### Maximum zone-centre phonon frequency without LO shift and minimum optical phonon frequency of crystals of four elements

The table below holds calculated values of maximum zone-centre phonon frequency without LO shift and minimum optical phonon frequency for 12 crystals of four elements. All of them come from PET-MAD-S 1.6 runs in UPET.

```
crystal,structure,"max. phonon at Γ, no LO shift (cm⁻¹)",min. optical phonon at Γ (cm⁻¹)
VWMoSi6,Fmm2,453.53,153.6
AlInAsN,Pmm2,558.16,101.3
Al2Ga3As3N2,Imm2,698.01,82.2
AlAgTe2O8,P2/c,796.51,74.1
AlGaWO6,P-42_1m,869.18,71.2
MgSiSbAs,I2_12_12_1,362.21,71.0
Be4PbSe4S,Imm2,588.75,23.6
Hg3Pb2Te4Se,Imm2,165.90,13.2
Cd2SnTeSe2,Imm2,135.53,-49.1
ZrTiW2N2,Amm2,739.28,-67.2
Pb5Te2Se2S,Imm2,177.53,-77.5
YScGaN3,C2/c,649.78,-246.8
```

The table reveals no clear link between the maximum zone-centre phonon frequency without LO shift and the minimum optical phonon frequency. YScGaN3 shows the lowest minimum optical phonon frequency, -246.8 cm⁻¹, and VWMoSi6 the highest, 153.6 cm⁻¹.

Check the table for negative frequencies first. Each one represents an imaginary mode, and a single imaginary mode is enough to show that the structure is unstable in this form.